## Computed formation energy and net spin moment per atom of crystals of two elements

Below are the formation energy and net spin moment per atom of 13 crystals of two elements. All values were calculated at the PW91 level with GPAW.

```
crystal,structure,formation energy (eV/atom),net moment per atom (μB)
CuRh,WC type,0.09,0.15
CoSi,CsCl type,-0.34,0.31
VSi3,Pm-3n,0.10,0.32
TiCu,CsCl type,-0.07,0.44
VGe3,Pm-3n,0.22,0.45
VPb3,Pm-3n,0.46,0.84
FePd3,Cu3Au type,-0.10,1.06
CoPt,CsCl type,0.10,1.15
FeNi3,Cu3Au type,-0.09,1.19
MnGa,P4/mmm,-0.11,1.23
FeNi,WC type,0.01,1.57
FeCo3,Cu3Au type,0.01,1.87
FeCo,CsCl type,-0.06,2.25
```

Comparing the formation energy with the net spin moment per atom across the table, no consistent relation emerges. At the upper end of the net spin moment per atom values is FeCo with 2.25 μB. At the lower end is CuRh with 0.15 μB. Of the crystals listed, 5 contain iron. Their mean net spin moment per atom is 1.59 μB, while the others have a mean of 0.61 μB.